**Table of elastic constant C44, lattice parameter a and Debye temperature for a set of crystals of the Cu3Au type**

The following table gives calculated values for 15 crystals of the Cu3Au type. The elastic constant C44, lattice parameter a and Debye temperature were computed with r2SCAN, and all runs were performed with VASP.

```
crystal  C44 (GPa)   a (Å)  elastic Debye temperature (K)
ScIr3          181  3.9267                            362
NbCo3          176  3.6132                            568
Co3Ni          168  3.4980                            477
AlNi3          151  3.5259                            538
Ni3Si          148  3.4660                            577
ZrPt3          129  4.0245                            336
FePt3          117  3.8908                            302
ScNi3          100  3.6788                            467
Zr3Ga           76  4.3436                            347
GaRu3           75  3.8060                            298
NbCd3           67  4.2794                            296
La3Sn           29  5.0470                            194
CaCd3           26  4.6144                            186
La3Al           25  4.9882                            196
La3Mg           22  5.1366                            195
```

Among all entries, the lattice parameter a is largest for La3Mg, with 5.1366 Å, and smallest for Ni3Si, with 3.4660 Å. In general, the larger the lattice parameter a, the lower the Debye temperature, with some exceptions. Zr3Ga and GaRu3 form an exception: the larger lattice parameter a belongs to Zr3Ga (4.3436 Å, compared with 3.8060 Å), whereas its Debye temperature (347 K) is higher than that of GaRu3 (298 K). Averaged over the 3 crystals that contain lanthanum, the lattice parameter a is 5.0573 Å. For the remaining crystals the mean is 3.8889 Å.